The table lists net spin moments per atom for 12 crystals of three elements, calculated with PBEsol in GPAW. Mean atomic masses are fixed by the formulas and need no calculation.

| crystal | structure | mean atomic mass (u) | net moment per atom (μB) |
|---|---|---|---|
| CrCoO4 | Cmcm | 29.2 | 0.111 |
| FeNiB | Fmmm | 41.8 | 0.562 |
| BaFe2O4 | P6_322 | 44.7 | 0.000 |
| CdCo2O3 | P6_3mc | 46.4 | 0.983 |
| CsCrF3 | C2/m | 48.4 | 0.800 |
| Rb2CuCl4 | Cmce | 53.8 | 0.134 |
| FeCo2Ni5 | Pm | 58.4 | 1.117 |
| CoNi2Ru | R3m | 69.3 | 0.541 |
| MnNiSb | I-4m2 | 78.5 | 0.000 |
| MgMn6Sn6 | P6/mmm | 82.0 | 1.010 |
| Mn2GaPt | Pmmm | 93.7 | 0.000 |
| Co2PdPt | Pmmm | 104.8 | 1.118 |

The net spin moment per atom of FeCo2Ni5 (1.117 μB) is close to that of Co2PdPt (1.118 μB). Their mean atomic masses, 58.4 u and 104.8 u, are not. No clear link between net spin moment per atom and mean atomic mass appears here. For the 5 crystals that contain cobalt, the mean net spin moment per atom comes to 0.774 μB. The remaining crystals give 0.358 μB.